### Band gaps in a set of crystals of space group P2/m

The table lists 7 crystals of space group P2/m with their band gaps, calculated with r2SCAN+D4 in VASP. Before these calculations, the crystal structures had been relaxed with PBE+D3(BJ). The mean atomic mass needs no calculation beyond the formula itself.

```
crystal     band gap (eV)  mean atomic mass (u)
Bi4Te5Se             0.39                 155.3
Bi2Te2Se             0.54                 150.4
Bi4TeSe2S3           0.69                 121.8
Bi2Se2S              0.62                 121.6
Bi2SeS2              0.58                 112.2
LiInI2Br2            1.81                  89.2
CaCdH4O4             3.20                  22.1
```

The band gap and the mean atomic mass tend to move in opposite directions: a larger band gap usually means a lower mean atomic mass. Bi4TeSe2S3 and Bi2SeS2 go against this tendency: Bi4TeSe2S3 has the larger band gap (0.69 eV against 0.58 eV), yet its mean atomic mass, 121.8 u, is higher than that of Bi2SeS2, 112.2 u. A mean band gap of 0.54 eV holds for the 3 crystals that contain tellurium, against 1.55 eV for the rest. The band gap ranges from 0.39 eV for Bi4Te5Se to 3.20 eV for CaCdH4O4.